Longitudinal speed of sound, elastic constant C12, linear thermal expansion coefficient at 300 K and lattice parameter a of crystals with the half-Heusler structure: calculated values

For each of 12 crystals with the half-Heusler structure, the table gives the longitudinal speed of sound, elastic constant C12, linear thermal expansion coefficient at 300 K and lattice parameter a as calculated with PET-OMAD-S in UPET 0.3.1.

| crystal | longitudinal speed of sound (km/s) | C12 (GPa) | linear thermal expansion at 300 K (×10⁻⁶/K) | a (Å) |
|---|---|---|---|---|
| VRuSi | 6.19 | 181.32 | 8 | 5.65 |
| LiAlGe | 5.92 | 33.42 | 13 | 5.96 |
| NbFeSb | 5.32 | 84.95 | 9 | 5.89 |
| ZrNiSn | 5.23 | 69.11 | 9 | 6.07 |
| ZrPtSi | 5.00 | 122.34 | 6 | 6.07 |
| YNiSb | 4.90 | 46.30 | 11 | 6.27 |
| ZrPdGe | 4.88 | 108.51 | 8 | 6.09 |
| PdPtSi | 4.55 | 173.34 | 9 | 5.66 |
| ZrCoBi | 4.52 | 60.37 | 8 | 6.14 |
| YPtSb | 4.25 | 71.86 | 9 | 6.53 |
| LiInGe | 4.10 | 28.50 | 20 | 6.29 |
| MgAuSn | 3.63 | 55.63 | 17 | 6.41 |

In this set, YPtSb has the largest lattice parameter a and VRuSi the smallest lattice parameter a, with values of 6.53 Å and 5.65 Å. The longitudinal speed of sound and the lattice parameter a tend to move in opposite directions in this set. ZrNiSn does not follow this: its longitudinal speed of sound is higher than that of PdPtSi (5.23 km/s against 4.55 km/s), yet its lattice parameter a is larger (6.07 Å against 5.66 Å). The 3 crystals that contain silicon have a mean lattice parameter a of 5.79 Å, the others a mean of 6.18 Å.